This table holds calculated densities of states near the Fermi level for 14 crystals of space group P3m1. The calculations used LDA and were run in Elk 10.4.9. All structures had already been relaxed with PBE+D3(BJ). The calculations here used those structures. Do not count the mean atomic mass among the results. You can work it out from the formula.

| crystal | DOS within 0.2 eV of the Fermi level (states/eV per atom) | mean atomic mass (u) |
|---|---|---|
| TaMoTe2Se2 | 0.553 | 115.01 |
| Nb2Se3S | 0.920 | 75.80 |
| HfPtSe3S | 0.117 | 107.09 |
| HfNbSnS6 | 0.274 | 64.72 |
| NbMo2Se3S3 | 0.286 | 68.66 |
| NbPt2Te5Se | 0.559 | 133.34 |
| ReWSe3S | 0.466 | 106.50 |
| VSn2Te3Se3 | 0.868 | 100.90 |
| TaWSeS3 | 0.411 | 89.99 |
| Nb2SeS3 | 0.888 | 60.16 |
| PdTeSe | 0.462 | 104.33 |
| PtSnSe3S | 0.158 | 97.13 |
| HfTaSe3S | 0.429 | 104.74 |
| ZrHfNbS6 | 0.292 | 61.66 |

For Nb2Se3S the density of states near the Fermi level is 0.920 states/eV per atom. No crystal in the table goes above that. For HfPtSe3S it is 0.117 states/eV per atom, and none goes below. Now compare mean atomic mass and density of states near the Fermi level. In this table there is no clear relation between them. Take HfPtSe3S and ReWSe3S. By mean atomic mass they are almost twins, at 107.09 u and 106.50 u. By density of states near the Fermi level they differ clearly, at 0.117 states/eV per atom and 0.466 states/eV per atom. Look at the 4 crystals that contain hafnium. On average their density of states near the Fermi level is 0.278 states/eV per atom. For all the others it is 0.557 states/eV per atom.